Results for films that contain oxygen: band gap, electron affinity and mean nearest-neighbour distance

Listed below are 10 films that contain oxygen with their band gap, electron affinity and mean nearest-neighbour distance. All values were computed with PBEsol using VASP.

```
crystal        crystal structure    film  band gap (eV)  electron affinity (eV)  mean nearest-neighbour distance (Å)
SrCaO2(11-20)              P-6m2   3.4 Å           0.74                     1.1                                 2.23
ScOF(010)                 P2_1/c   5.1 Å           2.66                     1.2                                 1.95
RbO(010)                    Immm  11.9 Å           1.18                     1.4                                 2.12
MgO(110)               rock salt   8.9 Å           2.07                     2.6                                 2.03
LiNbO3(11-20)                R-3   7.8 Å           3.72                     3.3                                 1.89
YTaO4(100)                  P2_1   5.1 Å           2.96                     3.8                                 1.97
Ge2N2O(010)                   Cc   5.4 Å           2.46                     4.3                                 1.84
ZnCdO2(11-20)                R3m   8.4 Å           0.76                     4.9                                 1.97
LuVO4(110)              I4_1/amd   9.9 Å           2.67                     5.0                                 1.79
HfSnO4(100)                 Cmmm  10.2 Å           1.12                     6.2                                 2.02
```

Crystals with a larger mean nearest-neighbour distance tend to have a smaller band gap. An exception is YTaO4(100). With a larger mean nearest-neighbour distance than Ge2N2O(010) (1.97 Å and 1.84 Å), it has the larger band gap (2.96 eV and 2.46 eV).

A further exception is MgO(110), which has a larger mean nearest-neighbour distance than ZnCdO2(11-20) (2.03 Å against 1.97 Å), yet its band gap is larger: 2.07 eV against 0.76 eV. At the two ends of the range in band gap stand LiNbO3(11-20), with 3.72 eV, and SrCaO2(11-20), with 0.74 eV.